# Work function and surface energy of films with (101) faces that contain nickel

For each of 9 films with (101) faces that contain nickel, the table gives work function and surface energy. These are PBEsol results obtained with Quantum ESPRESSO 7.5.

| crystal | crystal structure | film | work function (eV) | surface energy (J/m²) |
|---|---|---|---|---|
| NiW(101) | P4/mmm | 10.8 Å | 5.2 | 2.7 |
| NiMo(101) | P4/mmm | 10.7 Å | 5.0 | 2.6 |
| FeNi(101) | P4/mmm | 12.1 Å | 5.1 | 2.5 |
| NiRu(101) | P4/mmm | 10.5 Å | 5.2 | 2.4 |
| Hf4NiP(101) | P4/mcc | 6.0 Å | 3.7 | 2.1 |
| Zr2Ni(101) | I4/mcm | 4.0 Å | 3.6 | 1.9 |
| BaNi2As2(101) | I4/mmm | 11.6 Å | 4.2 | 0.8 |
| NiS(101) | P4_2/mmc | 14.2 Å | 5.5 | 0.7 |
| TlNi2S2(101) | I4/mmm | 3.6 Å | 4.6 | 0.5 |

Work function: maximum 5.5 eV (NiS(101)), minimum 3.6 eV (Zr2Ni(101)). Work function and surface energy show no clear relation in this table.